## Table of outward shift of the neighbours, defect formation energy and maximum shift of a host atom for nitrogen vacancies

Listed here are 9 nitrogen vacancies with their outward shift of the neighbours, defect formation energy and maximum shift of a host atom. The values were calculated with PBEsol, using the unnamed code.

```
crystal	crystal structure	defect	mean outward shift of neighbours (Å)	defect formation energy (eV)	max. shift of a host atom (Å)
Nb2V2CN3	Imm2	N vacancy (next to 3 Nb and 3 V), cell of 31 atoms	0.029	3.5	0.102
Ta5NbN6	Pm	N vacancy (site 6 of 6), cell of 23 atoms	-0.007	3.5	0.093
Al5GaAs3N3	P3m1	N vacancy (site 2 of 3), cell of 47 atoms	-0.097	3.0	0.620
ZrSi3Ge2N8	Pm	N vacancy (site 1 of 8), cell of 41 atoms	-0.084	3.5	0.243
WMoN2	P3m1	N vacancy (next to 3 Mo and 1 W), cell of 35 atoms	-0.100	1.5	0.131
Ge3N4	I-43d	N vacancy, cell of 27 atoms	-0.099	2.6	0.127
GaAlN2	P-4m2	N vacancy (next to 2 Al and 2 Ga), cell of 31 atoms	-0.035	4.5	0.073
Ti4NbN5	R-3m	N vacancy (site 1 of 3), cell of 39 atoms	0.030	2.1	0.054
Ta3Nb5N8	Pm	N vacancy (site 3 of 4), cell of 31 atoms	-0.005	3.0	0.043
```

As a rule, though not without exceptions, the crystals whose outward shift of the neighbours is larger have the smaller maximum shift of a host atom. Compared with the N vacancy in GaAlN2, the N vacancy in Nb2V2CN3 has the larger outward shift of the neighbours (0.029 Å against -0.035 Å) and yet the larger maximum shift of a host atom (0.102 Å against 0.073 Å). Splitting the table gives a mean maximum shift of a host atom of 0.073 Å for the 4 crystals that contain niobium and of 0.239 Å for all others. In this table the largest maximum shift of a host atom belongs to the N vacancy in Al5GaAs3N3 (0.620 Å) and the smallest to the N vacancy in Ta3Nb5N8 (0.043 Å).

All defects are taken as neutral, with energies referred to exchange of atoms with the pure elements.